We calculated the mean nearest-neighbour distances of 10 crystals that contain oxygen. The method was PET-MAD-S 1.6, and the program was UPET. The results fill the table below. The mean atomic mass is simply worked out from the chemical formula, not from the calculations.

| crystal | structure | mean nearest-neighbour distance (Å) | mean atomic mass (u) |
|---|---|---|---|
| Zn2SiSnO6 | R3 | 1.87 | 37.4 |
| SiGeSn2O8 | P2/m | 1.88 | 38.8 |
| Li3TaO4 | Pmn2_1 | 1.89 | 33.2 |
| V2O | C222 | 1.97 | 39.3 |
| InGaZnO4 | R3m | 1.98 | 44.8 |
| Li2TiO3 | C2/c | 1.99 | 18.3 |
| NaTaO3 | Pnma | 2.06 | 50.4 |
| ZrHfO4 | Pc | 2.07 | 55.6 |
| Ba2Tl2CuO6 | Cmce | 2.13 | 76.6 |
| Ba2PbO4 | I4/mmm | 2.27 | 78.0 |

There is a clear trend. A larger mean nearest-neighbour distance tends to come with a higher mean atomic mass. A few crystals may break it. Not every crystal fits. Li2TiO3 has a larger mean nearest-neighbour distance than SiGeSn2O8, 1.99 Å against 1.88 Å. Yet its mean atomic mass is lower, 18.3 u against 38.8 u. At the top for mean nearest-neighbour distance stands Ba2PbO4, with 2.27 Å. At the bottom stands Zn2SiSnO6, with 1.87 Å.